Calculated volume per atom, net spin moment per atom and formation energy for crystals of four elements

The volume per atom, net spin moment per atom and formation energy shown here for 8 crystals of four elements were obtained by calculation, with PBE+U as the method and VASP 6.6.1 as the program.

| crystal | volume per atom (Å³) | net moment per atom (μB) | formation energy (eV/atom) |
|---|---|---|---|
| Rb2CrPd3O6 (R-3m) | 17.68 | 0.2 | −1.465 |
| CrCu2GeO5 (P4/nmm) | 11.35 | 0.2 | −1.506 |
| Nb2Mn2Fe2O9 (P-3c1) | 11.89 | 1.2 | −2.275 |
| Li3V4FeO12 (C2) | 12.05 | 0.1 | −2.340 |
| Na3FeP2O8 (C2/c) | 11.75 | 0.4 | −2.498 |
| CsMnPO4 (Pnma) | 18.88 | 0.0 | −2.595 |
| VAl7Bi4O18 (P2) | 12.63 | 0.1 | −2.782 |
| NaMnSi2O6 (C2/c) | 11.07 | 0.4 | −2.789 |

The largest net spin moment per atom in the table belongs to Nb2Mn2Fe2O9, at 1.2 μB, and the smallest to CsMnPO4, at 0.0 μB. As a rule, though not a strict one, the crystals with a larger volume per atom are those with a smaller net spin moment per atom. Rb2CrPd3O6 does not fit this tendency: its volume per atom is larger than that of Li3V4FeO12 (17.68 Å³ against 12.05 Å³), yet its net spin moment per atom is larger (0.2 μB against 0.1 μB). Among the crystals, 3 contain iron. Their mean net spin moment per atom is 0.6 μB, whereas that of the others is 0.2 μB.